## Elastic constant C11 and elastic constant C33 across crystals that contain silicon

This entry covers 15 crystals that contain silicon. Their elastic constant C11 and elastic constant C33 come from MACE-MPA-0 calculations run in MACE.

```json
[
  {"crystal": "SrSi2Ge2", "structure": "P-3m1", "C11 (GPa)": 60.01, "C33 (GPa)": 72.55},
  {"crystal": "Si20Sn3C", "structure": "P3m1", "C11 (GPa)": 130.61, "C33 (GPa)": 136.79},
  {"crystal": "Si11Pb", "structure": "P3m1", "C11 (GPa)": 132.31, "C33 (GPa)": 146.48},
  {"crystal": "CaLi2SiO4", "structure": "P3_121", "C11 (GPa)": 136.49, "C33 (GPa)": 196.86},
  {"crystal": "CoIr2RuSi8", "structure": "P4mm", "C11 (GPa)": 197.83, "C33 (GPa)": 210.03},
  {"crystal": "TiPdSi", "structure": "P-62m", "C11 (GPa)": 222.94, "C33 (GPa)": 207.03},
  {"crystal": "Ni3IrSi8", "structure": "P4/mmm", "C11 (GPa)": 226.37, "C33 (GPa)": 226.18},
  {"crystal": "ZrTaSiN", "structure": "R3m", "C11 (GPa)": 229.92, "C33 (GPa)": 114.38},
  {"crystal": "TiSiC2", "structure": "R3m", "C11 (GPa)": 285.76, "C33 (GPa)": 230.10},
  {"crystal": "Co3Mo3SiGe2", "structure": "P-6", "C11 (GPa)": 301.99, "C33 (GPa)": 276.16},
  {"crystal": "YNbSi2O8", "structure": "I-4m2", "C11 (GPa)": 316.77, "C33 (GPa)": 435.30},
  {"crystal": "FeNi3Si4", "structure": "R3", "C11 (GPa)": 326.20, "C33 (GPa)": 315.69},
  {"crystal": "TaInSi2O8", "structure": "I-4m2", "C11 (GPa)": 365.35, "C33 (GPa)": 406.56},
  {"crystal": "Co3IrSi4", "structure": "R3", "C11 (GPa)": 396.76, "C33 (GPa)": 435.80},
  {"crystal": "CoNiW8Si2", "structure": "P422", "C11 (GPa)": 470.27, "C33 (GPa)": 443.93}
]
```

The elastic constant C11 mostly rises along with the elastic constant C33. It does not hold for CaLi2SiO4 and ZrTaSiN. Here the crystal with the higher elastic constant C33, CaLi2SiO4 (196.86 GPa against 114.38 GPa), is also the one whose elastic constant C11 is lower (136.49 GPa against 229.92 GPa). The highest elastic constant C11 belongs to CoNiW8Si2, and the lowest to SrSi2Ge2.